Computed elastic constant C11, maximum zone-centre phonon frequency without LO shift, Debye temperature and density for a set of crystals that contain tellurium

We report the elastic constant C11, maximum zone-centre phonon frequency without LO shift, Debye temperature and density of 12 crystals that contain tellurium, calculated at the PBE level with VASP.

| crystal | C11 (GPa) | max. phonon at Γ, no LO shift (cm⁻¹) | elastic Debye temperature (K) | density (g/cm³) |
|---|---|---|---|---|
| BaTe (rock salt) | 67 | 89 | 171 | 4.992 |
| CdPb2Te3 (P-3m1) | 62 | 113 | 151 | 7.609 |
| GeTe (R3m) | 87 | 138 | 217 | 5.905 |
| Tl2Te5 (I4/m) | 23 | 143 | 91 | 6.582 |
| Sn3TeSe2 (P-3m1) | 81 | 146 | 231 | 6.063 |
| ZnTe (zinc blende) | 63 | 168 | 217 | 5.429 |
| ZnCd2HgTe4 (P3m1) | 55 | 172 | 157 | 5.987 |
| Zn2TeSe (P3m1) | 81 | 197 | 235 | 5.273 |
| ScCuTe2 (P3m1) | 91 | 218 | 225 | 5.723 |
| RuTe2 (Pa-3) | 246 | 223 | 347 | 8.775 |
| MgCd3Te2S2 (P3m1) | 62 | 337 | 191 | 4.692 |
| BeCd2TeSe2 (P3m1) | 73 | 496 | 212 | 5.253 |

On the whole, the data show a positive tendency, with a higher elastic constant C11 mostly found alongside a higher Debye temperature. Zn2TeSe and ScCuTe2 run counter to this tendency. The Debye temperature of Zn2TeSe (235 K) exceeds that of ScCuTe2 (225 K), whereas the elastic constant C11 of Zn2TeSe (81 GPa) is lower than that of ScCuTe2 (91 GPa). The highest elastic constant C11 in the table belongs to RuTe2 (246 GPa), and the lowest to Tl2Te5 (23 GPa).